Let's start with the table. It holds the Poisson's ratio and volume per atom of 7 crystals of two elements, all computed with EAM in LAMMPS.

| crystal | Poisson's ratio | volume per atom (Å³) |
|---|---|---|
| Fe3Co2 (Fmmm) | 0.330 | 11.43 |
| WMo3 (Fm-3m) | 0.308 | 15.76 |
| ReW3 (Immm) | 0.297 | 15.14 |
| CoMo15 (Pm-3m) | 0.294 | 15.46 |
| AgPd (P4/mmm) | 0.374 | 15.70 |
| TiCu (P3m1) | 0.355 | 15.27 |
| TaW (Imma) | 0.309 | 16.83 |

In this table there is no clear connection between the volume per atom and the Poisson's ratio. A quick split helps here: the 3 crystals that contain tungsten come to 0.305 in mean Poisson's ratio, the others to 0.338. The Poisson's ratio is highest for AgPd (0.374) and lowest for CoMo15 (0.294). For WMo3 and AgPd the volume per atom is almost equal, 15.76 Å³ versus 15.70 Å³. The Poisson's ratio is not: 0.308 versus 0.374.